Density of states near the Fermi level and Fermi velocity of crystals that contain tantalum

For 7 crystals that contain tantalum, the density of states near the Fermi level and Fermi velocity below were computed with optB88-vdW using SIESTA 5.4.2. All structures had been relaxed with PBEsol first. No calculation is needed for the mean atomic mass: the formula gives it.

| crystal | DOS within 0.2 eV of the Fermi level (states/eV per atom) | mean Fermi velocity (×10⁵ m/s) | mean atomic mass (u) |
|---|---|---|---|
| TiTaC (P3m1) | 1.0 | 2.7 | 80.28 |
| TaCo (WC type) | 1.4 | 2.8 | 119.94 |
| TaNbAsP (Imm2) | 0.2 | 3.3 | 94.94 |
| TaVC2 (R3m) | 0.5 | 3.4 | 63.98 |
| TaSiC2 (R3m) | 0.4 | 3.7 | 58.26 |
| TaGeC2 (R3m) | 0.3 | 4.6 | 69.40 |
| TiTaC2 (R3m) | 0.4 | 4.9 | 63.21 |

- In most pairs of crystals, the one with the higher mean atomic mass has the lower Fermi velocity.
- Compare TaCo and TiTaC: the mean atomic mass is 119.94 u against 80.28 u, so higher for TaCo, but the Fermi velocity of TaCo, 2.8 ×10⁵ m/s, is higher than the 2.7 ×10⁵ m/s of TiTaC.
- At the extremes of Fermi velocity stand TiTaC2 with 4.9 ×10⁵ m/s and TiTaC with 2.7 ×10⁵ m/s.
- Similar in mean atomic mass, at 63.98 u and 63.21 u, TaVC2 and TiTaC2 differ clearly in Fermi velocity, at 3.4 ×10⁵ m/s and 4.9 ×10⁵ m/s.